### Minimum direct gap and ionisation energy for a set of films that contain yttrium

This table records the minimum direct gap and ionisation energy calculated for 14 films that contain yttrium. VASP was used with r2SCAN throughout. Before these calculations, all structures had been relaxed with PBEsol.

```
crystal,crystal structure,film,minimum direct gap (eV),ionisation energy (eV)
YNbO4(010),P2/c,10.8 Å,3.693,7.32
Y2O3(0001),P-3m1,5.8 Å,4.827,6.67
Ba2YNbO6(110),–,"9 Å, O at the surface",2.755,5.50
LaY2ScO6(010),–,"8 Å, Sc at the surface",3.473,5.08
Y2ScAlO6(11-20),P-6m2,5.3 Å,3.495,5.05
LaLuY2O6(010),–,"8 Å, Lu at the surface",3.329,4.76
Y2TeO2(100),I4/mmm,3.9 Å,1.572,4.65
La3YO6(010),Cm,3.9 Å,3.503,4.40
YAuPb(110),half-Heusler,4.8 Å,0.518,3.83
Y2AlGaN4(010),Cm,5.2 Å,1.599,3.80
YScIn2N4(110),–,"9 Å, Y at the surface",0.405,3.30
Y2ScAlN4(010),C2/m,8.1 Å,0.939,3.09
YZrHCl(11-20),R3m,7.0 Å,0.227,2.88
YScInN3(001),–,"10 Å, Y at the surface",0.808,2.86
```

In most cases, a higher ionisation energy went with a larger minimum direct gap. The tendency did not hold for Ba2YNbO6(110) and La3YO6(010). Ba2YNbO6(110) had an ionisation energy of 5.50 eV and a minimum direct gap of 2.755 eV, while La3YO6(010) had 4.40 eV and 3.503 eV, so the higher ionisation energy came with the smaller minimum direct gap. A further exception was found for YAuPb(110) and Y2ScAlN4(010): YAuPb(110) had the higher ionisation energy (3.83 eV against 3.09 eV), yet its minimum direct gap was smaller than that of Y2ScAlN4(010) (0.518 eV against 0.939 eV). Averaged over the 8 crystals that contain oxygen, the minimum direct gap was 3.331 eV. For the rest it was 0.749 eV.